# Calculated lattice parameter a, Fermi velocity and density of states near the Fermi level of crystals of space group I4/mmm that contain zinc

The lattice parameter a, Fermi velocity and density of states near the Fermi level given here for 9 crystals of space group I4/mmm that contain zinc were obtained by calculation, with PBE as the method and GPAW as the code. While the other values are calculated, the mean atomic mass is simply obtained from the chemical formula.

```
crystal  a (Å)  mean atomic mass (u)  mean Fermi velocity (×10⁵ m/s)  DOS within 0.2 eV of the Fermi level (states/eV per atom)
ZnAg2    2.915                 93.71                          11.417                                                        0.3
LiZn2Tl  4.165                 85.52                          10.965                                                        0.3
Mg2Zn    3.232                 38.00                          11.652                                                        0.3
Zn3Ge    4.011                 67.19                          12.555                                                        0.3
ZnCd2    3.067                 96.73                          12.900                                                        0.4
Li2Zn    2.809                 26.42                           7.843                                                        0.4
Li3Zn    4.169                 21.55                           8.176                                                        0.4
Hf2Zn    3.247                140.79                           3.891                                                        0.7
Zr2Zn    3.283                 82.61                           3.170                                                        1.1
```

No clear connection between the lattice parameter a and the mean atomic mass can be seen in these results. Among all entries, Li3Zn shows the largest lattice parameter a and Li2Zn the smallest lattice parameter a, with values of 4.169 Å and 2.809 Å respectively.